## Elastic constant C44, lattice parameter a and Poisson's ratio across crystals of space group Im-3

We calculated the elastic constant C44, lattice parameter a and Poisson's ratio of 7 crystals of space group Im-3 with PET-OMAD-S, using UPET 0.3.1, and collected the results in the table below.

```
crystal,C44 (GPa),a (Å),Poisson's ratio
SrOs4Sb12,33.9,9.3289,0.30
YOs4Sb12,32.8,9.2975,0.30
IrSb3,47.2,9.2789,0.26
RhSb3,43.1,9.2523,0.26
CoSb3,48.2,8.9893,0.23
LaRu4As12,73.9,8.5007,0.24
NbAl12,31.0,7.6002,0.33
```

Of all entries, NbAl12 has the highest Poisson's ratio (0.33) and CoSb3 the lowest Poisson's ratio (0.23). On the whole, the Poisson's ratio drops as the elastic constant C44 rises, though not in every case. LaRu4As12 and CoSb3 go against this. LaRu4As12 has the higher elastic constant C44 (73.9 GPa against 48.2 GPa), yet its Poisson's ratio is higher (0.24 against 0.23).